Data brief: maximum atomic spin moment and maximum shift of a host atom of point defects in crystals that contain fluorine

Below are maximum atomic spin moment and maximum shift of a host atom of 7 point defects in crystals that contain fluorine. None of the values is measured. They were computed in VASP with LDA.

```
crystal	crystal structure	defect	max. spin moment of an atom (μB)	max. shift of a host atom (Å)
SrF2	fluorite	F vacancy, cell of 23 atoms	0.04	0.02
CaClF	P4/nmm	Cl vacancy, +0.75% biaxial strain in the (001) plane, cell of 23 atoms	0.04	0.05
NiPtF6	R-3	Ni vacancy, cell of 31 atoms	1.61	0.07
Na2FeCoF6	C2/m	F vacancy (next to 1 Co, 1 Fe and 2 Na), cell of 29 atoms	3.65	0.14
MgZnF4	Cmmm	Mg vacancy, cell of 23 atoms	0.19	0.16
Sr2CaF6	P-3m1	Sr vacancy, cell of 35 atoms	0.20	0.17
Li3FeF6	P-31m	F vacancy, cell of 29 atoms	4.00	0.35
```

Sorting by maximum atomic spin moment roughly sorts by maximum shift of a host atom too. The crystals with a larger maximum atomic spin moment mostly show a larger maximum shift of a host atom. The Ni vacancy in NiPtF6 goes against this trend. Its maximum atomic spin moment is larger than that of the Mg vacancy in MgZnF4, 1.61 μB against 0.19 μB. Yet its maximum shift of a host atom is smaller, 0.07 Å against 0.16 Å.

The F vacancy in Na2FeCoF6 and the Sr vacancy in Sr2CaF6 form another exception. The F vacancy in Na2FeCoF6 has the larger maximum atomic spin moment, at 3.65 μB against 0.20 μB. Yet its maximum shift of a host atom is smaller, at 0.14 Å against 0.17 Å. The maximum shift of a host atom spans from 0.02 Å for the F vacancy in SrF2 to 0.35 Å for the F vacancy in Li3FeF6.